This screening covers 12 crystals that contain germanium. For each crystal, the density, mean nearest-neighbour distance and formation energy were computed at the rev-vdW-DF2 level using VASP.

```
crystal            density (g/cm³)  mean nearest-neighbour distance (Å)  formation energy (eV/atom)
SiGeS4 (I4_1/a)              2.947                               2.1751                       -0.55
GeSnS2 (Pma2)                4.487                               2.5222                       -0.45
Si2Ge2SnC (P3m1)             4.994                               2.2416                        0.30
Si5Ge3PbC3 (P3m1)            5.216                               2.2100                        0.17
Ge4SnTe2S3 (R3m)             5.239                               2.7202                       -0.27
V2GeSnC2 (P3m1)              5.581                               2.0998                        0.29
ScGaGeTe4 (R3m)              5.867                               2.8254                       -0.51
GeSn3C2 (Imm2)               6.290                               2.2790                        0.66
CdGeSb2Te5 (P3m1)            6.491                               3.0156                       -0.16
Ge2Sn5C5 (P3m1)              6.565                               2.3045                        1.18
ZrGe2PbTe5 (P3m1)            6.579                               2.8908                       -0.38
GeBiSb3Te7 (P3m1)            6.649                               3.0432                       -0.15
```

In this table, density and mean nearest-neighbour distance mostly rise together. A few crystals may depart from this. The trend does not hold for V2GeSnC2 and GeSnS2. V2GeSnC2 has a higher density than GeSnS2 (5.581 g/cm³ and 4.487 g/cm³). Its mean nearest-neighbour distance of 2.0998 Å is still smaller than the 2.5222 Å of GeSnS2. In density, Si5Ge3PbC3 and Ge4SnTe2S3 are almost the same, with 5.216 g/cm³ and 5.239 g/cm³. In mean nearest-neighbour distance, they differ markedly, with 2.2100 Å and 2.7202 Å. Calculations of this kind do not show whether all of these crystals can be made. Some of them exist only on paper.